Computed Debye temperature and elastic constant C33 across crystals of two elements

The calculations used EAM in LAMMPS 22 Jul 2025 and cover 12 crystals of two elements. For each, the table gives the Debye temperature and elastic constant C33.

```
crystal            elastic Debye temperature (K)  C33 (GPa)
Al3Cu5 (P-6m2)                               208        153
Ag4Au (R-3m)                                 209        168
CoCu (P4/nmm)                                375        171
CoAg3 (R-3m)                                 272        195
Fe4Pd3 (R-3m)                                320        248
Ni3Pd (R-3m)                                 360        264
Co2Cu (CdI2 type)                            389        276
TaNi3 (I4/mmm)                               385        277
Co5Pd (R32)                                  362        316
TaMo2 (P-3m1)                                375        394
W5Mo3 (R32)                                  379        418
W3Mo4 (R3m)                                  415        472
```

- The Debye temperature is highest for W3Mo4 and lowest for Al3Cu5.
- A higher elastic constant C33 generally goes with a higher Debye temperature, although not in every case.
- A departure from this pattern appears for TaMo2 and Co2Cu. The elastic constant C33 is higher for TaMo2 (394 GPa) than for Co2Cu (276 GPa), yet the Debye temperature is lower for TaMo2 (375 K) than for Co2Cu (389 K).
- A similar elastic constant C33 does not guarantee a similar Debye temperature. Ag4Au and CoCu have an elastic constant C33 of 168 GPa and 171 GPa but a Debye temperature of 209 K and 375 K.
- Separating the 3 crystals that contain molybdenum from the rest gives mean Debye temperature values of 390 K and 320 K, respectively.